# The minimum direct gap and mean nearest-neighbour distance of films with (100) faces

Listed below are the minimum direct gap and mean nearest-neighbour distance of 10 films with (100) faces, as calculated in Quantum ESPRESSO with PBEsol.

```
crystal,crystal structure,film,minimum direct gap (eV),mean nearest-neighbour distance (Å)
YSc4N5(100),I4/m,14.4 Å,0.54,2.151
GaTlSe2(100),I4/mcm,8.0 Å,0.98,2.622
InCd2CuS4(100),I-42m,11.3 Å,1.01,2.366
Zn6Te5Se(100),C2,19.1 Å,1.42,2.541
MgCd4Se5(100),I-4m2,6.4 Å,1.54,2.578
MgSiN2(100),Pna2_1,7.9 Å,2.29,1.766
BaSrTiO4(100),I4mm,7.9 Å,2.64,2.099
Sr2TiSnO6(100),I4/m,11.2 Å,2.74,2.043
KLaC2O6(100),Pmn2_1,7.7 Å,3.43,1.521
HfO2(100),rutile,12.0 Å,4.17,2.022
```

Among these crystals, the minimum direct gap is largest for HfO2(100) (4.17 eV) and smallest for YSc4N5(100) (0.54 eV). A tendency can be observed for the minimum direct gap to be smaller in crystals whose mean nearest-neighbour distance is larger, though not without exceptions. The tendency does not hold for MgCd4Se5(100) and YSc4N5(100). The mean nearest-neighbour distance is 2.578 Å for MgCd4Se5(100) and 2.151 Å for YSc4N5(100), but the minimum direct gap of MgCd4Se5(100), 1.54 eV, is larger than the 0.54 eV of YSc4N5(100). A mean minimum direct gap of 3.25 eV is found for the 4 crystals that contain oxygen, compared with 1.30 eV for the rest of the table.